Computed mean nearest-neighbour distance, work function, surface energy and density of states near the Fermi level across films that contain ruthenium

Here we look at 10 films that contain ruthenium. Their mean nearest-neighbour distance, work function, surface energy and density of states near the Fermi level were calculated in VASP with PBEsol, and the table below shows the results.

| crystal | crystal structure | film | mean nearest-neighbour distance (Å) | work function (eV) | surface energy (J/m²) | DOS within 0.2 eV of the Fermi level (states/eV per atom) |
|---|---|---|---|---|---|---|
| ZrRuP(10-10) | P-62m | 5.6 Å | 2.4954 | 3.7 | 2.59 | 0.827 |
| Li2RuSb2(010) | Cmcm | 21.0 Å | 2.7243 | 3.8 | 0.17 | 0.424 |
| RuMo(100) | C2 | 7.0 Å | 2.5164 | 4.3 | 3.07 | 1.082 |
| RuSn2(101) | I4/mcm | 10.6 Å | 2.7017 | 4.5 | 1.13 | 0.576 |
| TiAlRu2(110) | Heusler | 6.4 Å | 2.5347 | 4.7 | 2.60 | 0.661 |
| TaVRu2(110) | P4/mmm | 6.2 Å | 2.5643 | 4.8 | 2.93 | 1.028 |
| AlRu(110) | CsCl type | 12.6 Å | 2.5668 | 4.8 | 2.57 | 0.929 |
| IrRu(11-20) | WC type | 9.5 Å | 2.5872 | 4.8 | 3.73 | 1.375 |
| PtRu(100) | Pmn2_1 | 5.4 Å | 2.5360 | 5.0 | 2.86 | 1.550 |
| CoRuSi2(110) | P4/mmm | 4.1 Å | 2.3665 | 5.1 | 1.67 | 0.743 |

Of all the crystals here, IrRu(11-20) has the highest surface energy (3.73 J/m²), while Li2RuSb2(010) has the lowest (0.17 J/m²). On the whole, the surface energy rises along with the density of states near the Fermi level: where the density of states near the Fermi level is higher, the surface energy is usually higher too. You can see an exception in AlRu(110) and TiAlRu2(110): AlRu(110) has the higher density of states near the Fermi level of the two, 0.929 states/eV per atom compared with 0.661 states/eV per atom, and still its surface energy (2.57 J/m²) is lower than that of TiAlRu2(110) (2.60 J/m²).